### Crystals of two elements: density and elastic constant C12

The data set covers 9 crystals of two elements. For each of them the table gives the density and elastic constant C12, calculated with PET-MAD-S 1.6 in UPET 0.3.1.

```
crystal,structure,density (g/cm³),C12 (GPa)
PbO2,rutile,9.34,265.34
TaRu11,R32,12.91,178.00
Ta2C,CdI2 type,14.97,138.72
SrPt2,cubic Laves,13.25,84.61
AgTe,zinc blende,6.39,50.85
Hg3As2,Pn-3m,9.18,46.19
Ti3S4,P6_3/m,3.42,43.17
SnP,P-3m1,4.87,36.66
Li2Ag,P6/mmm,4.23,22.20
```

Of all the crystals here, PbO2 has the highest elastic constant C12 (265.34 GPa) and Li2Ag the lowest elastic constant C12 (22.20 GPa). On the whole, a higher density goes with a higher elastic constant C12 in this table.

This does not hold for Ta2C and PbO2: Ta2C has the higher density of the two, 14.97 g/cm³ against 9.34 g/cm³, and still the lower elastic constant C12, 138.72 GPa against 265.34 GPa. The density hardly differs between PbO2 and Hg3As2, at 9.34 g/cm³ and 9.18 g/cm³, yet the elastic constant C12 is 265.34 GPa for PbO2 and 46.19 GPa for Hg3As2.